For 10 crystals of space group R-3c, the density, density of states near the Fermi level and formation energy given here were calculated with r2SCAN, using the unnamed code.

| crystal | density (g/cm³) | DOS within 0.2 eV of the Fermi level (states/eV per atom) | formation energy (eV/atom) |
|---|---|---|---|
| ScTiO3 | 4.34 | 0.2 | −3.33 |
| Zr3O2 | 7.06 | 0.2 | −2.30 |
| Na2F3 | 2.55 | 1.7 | −2.16 |
| Mo2O3 | 7.62 | 0.1 | −1.87 |
| Zr3O | 6.69 | 0.4 | −1.53 |
| Na2Cl3 | 2.09 | 1.1 | −1.43 |
| Ag2F3 | 5.96 | 1.1 | −1.20 |
| Zr3N | 6.54 | 0.8 | −1.03 |
| Ag2Cl3 | 4.68 | 1.1 | −0.58 |
| Ag2Br3 | 5.72 | 1.1 | −0.48 |

At the upper end of the density values stands Mo2O3, with 7.62 g/cm³. At the lower end stands Na2Cl3, with 2.09 g/cm³. Taken as a whole, the data suggest that a higher density is usually accompanied by a lower density of states near the Fermi level. An exception is Ag2F3 compared with ScTiO3: its density is higher, 5.96 g/cm³ against 4.34 g/cm³, yet its density of states near the Fermi level, 1.1 states/eV per atom, is higher than the 0.2 states/eV per atom of ScTiO3. A mean density of 6.76 g/cm³ is found for the 3 entries that contain zirconium, compared with 4.71 g/cm³ for the rest of the table. The series Ag2F3 5.96 g/cm³, Ag2Cl3 4.68 g/cm³, Ag2Br3 5.72 g/cm³ differs only in one element, taken from successive rows of the same group, but the density shows no monotonic trend along it.